This table contains 7 crystals of space group Aem2 that contain phosphorus. Their mean nearest-neighbour distance and lattice parameter b were not taken from experiment but calculated with PBEsol in VASP. Unlike the other columns, the mean atomic mass is determined by the composition alone and does not come from the calculations.

| crystal | mean nearest-neighbour distance (Å) | b (Å) | mean atomic mass (u) |
|---|---|---|---|
| Ga4As2PN | 2.1495 | 7.537 | 59 |
| AlIn3AsP3 | 2.4499 | 8.229 | 67 |
| Cd2GeSnP4 | 2.3935 | 8.193 | 68 |
| Al2Ga2SbAs2P | 2.4433 | 8.110 | 62 |
| Al4SbAs2P | 2.4509 | 8.131 | 51 |
| GaInP2 | 2.4009 | 7.996 | 62 |
| LiVPO5 | 1.6232 | 8.761 | 21 |

When the crystals are ordered by lattice parameter b, the values of the mean nearest-neighbour distance show no clear trend. When the table is divided into the 3 crystals that contain gallium and the rest, mean values of the lattice parameter b of 7.881 Å and 8.329 Å are found.